We calculated the maximum shift of a host atom, outward shift of the neighbours and density of states near the Fermi level of 17 point defects in crystals that contain niobium with r2SCAN, running the calculations in the unnamed code. The table gathers the results.

| crystal | crystal structure | defect | max. shift of a host atom (Å) | mean outward shift of neighbours (Å) | DOS within 0.4 eV of the Fermi level (states/eV per atom) |
|---|---|---|---|---|---|
| TaNbW2 | P2/m | Nb-on-W antisite, cell of 32 atoms | 0.03 | 0.0 | 0.70 |
| TaNb4Mo5 | P4/mmm | Nb-on-Ta antisite, cell of 40 atoms | 0.01 | 0.0 | 0.70 |
| Nb2W3 | Fmmm | W vacancy (14-fold site), cell of 34 atoms | 0.07 | 0.0 | 0.62 |
| HfTi2NbN4 | C2/m | Ti-on-Nb antisite, cell of 32 atoms | 0.07 | -0.1 | 0.40 |
| NbAlCo2 | Heusler | Nb-on-Co antisite, cell of 32 atoms | 0.08 | 0.1 | 0.33 |
| Nb2Si3C5 | P3m1 | C vacancy (site 1 of 5), cell of 39 atoms | 0.58 | 0.2 | 0.31 |
| ZrHfNbN3 | Imm2 | Zr vacancy, cell of 29 atoms | 0.18 | 0.1 | 0.30 |
| TiNbAl6 | Cmmm | Nb-on-Ti antisite, cell of 48 atoms | 0.02 | 0.0 | 0.29 |
| Zr3HfNb2N6 | P-6m2 | Zr vacancy (site 1 of 2), cell of 47 atoms | 0.07 | 0.1 | 0.28 |
| HfNbC2 | P4/mmm | C vacancy (next to 4 Hf and 2 Nb), cell of 31 atoms | 0.14 | 0.1 | 0.27 |
| HfTaNb2C4 | P4mm | Nb vacancy (site 1 of 2), cell of 31 atoms | 0.08 | 0.0 | 0.26 |
| TiNbB4 | P6/mmm | Nb-on-Ti antisite, cell of 54 atoms | 0.03 | 0.0 | 0.25 |
| Hf3NbC4 | R-3m | Nb vacancy, cell of 31 atoms | 0.09 | 0.1 | 0.24 |
| HfTaNbC3 | Imm2 | Nb vacancy, cell of 29 atoms | 0.12 | 0.1 | 0.24 |
| HfNbW2O8 | P2/m | W vacancy, cell of 23 atoms | 0.31 | 0.1 | 0.23 |
| Ta2NbN3 | P3 | Nb vacancy (3-fold site), cell of 35 atoms | 0.04 | 0.0 | 0.21 |
| Nb2WCN2 | P3m1 | Nb vacancy (next to 3 C and 3 N), cell of 23 atoms | 0.12 | 0.1 | 0.20 |

- For maximum shift of a host atom, the table runs from 0.01 Å for the Nb-on-Ta antisite in TaNb4Mo5 up to 0.58 Å for the C vacancy in Nb2Si3C5.
- As a rough rule, crystals with a larger outward shift of the neighbours also tend to have a larger maximum shift of a host atom.
- Not every pair follows this rule. The Nb-on-Ta antisite in TaNb4Mo5 has a larger outward shift of the neighbours than the Ti-on-Nb antisite in HfTi2NbN4 (0.0 Å against -0.1 Å), yet its maximum shift of a host atom is smaller: 0.01 Å against 0.07 Å.